The table lists the densities of states near the Fermi level of 10 crystals of space group C2/m, calculated with LAK in VASP. The geometries used here come from an earlier relaxation with PBE. The column for mean atomic mass follows directly from each formula and involves no calculation of the crystal.

```
crystal	DOS within 0.2 eV of the Fermi level (states/eV per atom)	mean atomic mass (u)
Ti4NbN5	0.41	35.4
Fe2CoNi4Pd	0.39	64.0
Ga4Ge3	0.37	71.0
Al5Ni	0.36	32.3
Al5Ag	0.32	40.5
Cr3Te4	0.27	95.2
HfRuPb2O6	0.27	79.0
Cr3Se4	0.24	67.4
Cr3S4	0.19	40.6
Na2GePbS4	0.07	56.8
```

Ti4NbN5 has the highest density of states near the Fermi level in the table, 0.41 states/eV per atom, and Na2GePbS4 the lowest, 0.07 states/eV per atom. No clear relation between the density of states near the Fermi level and the mean atomic mass is apparent in these data. The density of states near the Fermi level increases steadily down the group in the series Cr3S4 0.19 states/eV per atom, Cr3Se4 0.24 states/eV per atom, Cr3Te4 0.27 states/eV per atom.

Caveat: these results do not establish that every crystal here can be made. Some exist only on paper.